Results for point defects in crystals that contain potassium: maximum gap near the Fermi level and maximum atomic spin moment

Listed are 9 point defects in crystals that contain potassium with their maximum gap near the Fermi level and maximum atomic spin moment, as calculated by LDA in CP2K 2026.2. The crystal structures had been relaxed beforehand with r2SCAN.

<table>
<tr><th>crystal</th><th>crystal structure</th><th>defect</th><th>max. gap near the Fermi level (eV)</th><th>max. spin moment of an atom (μB)</th></tr>
<tr><td>KS</td><td>P-62m</td><td>N-doped, cell of 36 atoms</td><td>0.63</td><td>0.7</td></tr>
<tr><td>KBr</td><td>CsCl type</td><td>Te-doped, cell of 32 atoms</td><td>2.67</td><td>0.8</td></tr>
<tr><td>KLaTi2O6</td><td>P4/mmm</td><td>16.7% N</td><td>0.65</td><td>0.8</td></tr>
<tr><td>KFeSe2</td><td>C2/c</td><td>Mn-doped, cell of 32 atoms</td><td>0.21</td><td>3.4</td></tr>
<tr><td>K2O</td><td>antifluorite</td><td>N-doped, cell of 24 atoms</td><td>1.12</td><td>1.0</td></tr>
<tr><td>K2BrClO6</td><td>R3m</td><td>Se-doped, cell of 40 atoms</td><td>3.20</td><td>0.3</td></tr>
<tr><td>K2NaAlF6</td><td>Fm-3m</td><td>K vacancy, cell of 39 atoms</td><td>7.09</td><td>0.0</td></tr>
<tr><td>K2CO3</td><td>C2/c</td><td>25% B</td><td>3.53</td><td>0.3</td></tr>
<tr><td>KCl</td><td>rock salt</td><td>25% O</td><td>3.03</td><td>1.0</td></tr>
</table>

A larger maximum atomic spin moment mostly goes with a smaller maximum gap near the Fermi level. One departure from this is found for KCl with 25% O compared with N-doped KS. The maximum atomic spin moment is larger for KCl with 25% O (1.0 μB against 0.7 μB), but the maximum gap near the Fermi level is larger (3.03 eV against 0.63 eV).